# Calculated maximum gap near the Fermi level and change in volume per atom of point defects in crystals that contain selenium

Calculations with PBE in VASP yield the maximum gap near the Fermi level and change in volume per atom of 11 point defects in crystals that contain selenium, which the table collects.

```
crystal     crystal structure                                                             defect  max. gap near the Fermi level (eV)  change in volume (%)
Cd2TeSe                   R3m                                          P-doped, cell of 28 atoms                               0.319                 −1.22
Cd3HgSe2S2                 Pm                                         Al-doped, cell of 32 atoms                               0.338                 −0.70
Zn3HgSeS3                P3m1                                         Ga-doped, cell of 32 atoms                               0.386                 −0.48
PbSe                rock salt                                          S-doped, cell of 32 atoms                               0.409                 −0.60
ZnCdSe2                  P3m1                                                           6.25% As                               0.567                 −0.17
ZnSe                 wurtzite  P-doped, +2% biaxial strain in the (0001) plane, cell of 36 atoms                               1.052                 −0.33
Zn3Se2S                  P3m1                                         Cl-doped, cell of 24 atoms                               1.179                  2.23
MgZnSeS                  Pmm2                                         Cu-doped, cell of 32 atoms                               1.715                 −0.50
Zn2SeS                   P3m1                                                           12.5% Li                               1.757                 −0.47
Cd2SeSO8                   Pm                                         In-doped, cell of 24 atoms                               1.869                  0.66
RbLuSe2                  R-3m                                         Cs-doped, cell of 28 atoms                               2.018                  0.98
```

The change in volume per atom and the maximum gap near the Fermi level mostly rise together: crystals with a larger change in volume per atom usually show a larger maximum gap near the Fermi level. The tendency does not hold for ZnCdSe2 with 6.25% As and Cu-doped MgZnSeS. Although ZnCdSe2 with 6.25% As has a larger change in volume per atom (−0.17 %, compared with −0.50 %), its maximum gap near the Fermi level is smaller: 0.567 eV against 1.715 eV. The largest maximum gap near the Fermi level in the table belongs to Cs-doped RbLuSe2, the smallest maximum gap near the Fermi level to P-doped Cd2TeSe.